Shear modulus, volume per atom, elastic constant C11 and bulk modulus of crystals that contain fluorine

This section looks at 6 crystals that contain fluorine. For each of them, the shear modulus, volume per atom, elastic constant C11 and bulk modulus were calculated with WC, using ABINIT.

| crystal | structure | shear modulus (GPa) | volume per atom (Å³) | C11 (GPa) | bulk modulus (GPa) |
|---|---|---|---|---|---|
| BaF2 | fluorite | 26 | 19.44 | 95 | 61.0 |
| CsMgF3 | cubic perovskite | 40 | 14.69 | 108 | 69.4 |
| RbMgF3 | cubic perovskite | 45 | 13.48 | 124 | 71.3 |
| CaF2 | fluorite | 42 | 13.24 | 166 | 86.3 |
| KMgF3 | cubic perovskite | 46 | 12.78 | 134 | 70.6 |
| MgAgF3 | cubic perovskite | 40 | 12.02 | 162 | 87.7 |

Of the crystals in the table, BaF2 has the largest volume per atom, at 19.44 Å³, and MgAgF3 has the smallest volume per atom, at 12.02 Å³. When the crystals are compared, those with a larger volume per atom usually show a lower elastic constant C11, though there may be exceptions. An exception is CaF2: its volume per atom is larger than that of KMgF3 (13.24 Å³ against 12.78 Å³), yet its elastic constant C11 is higher (166 GPa against 134 GPa).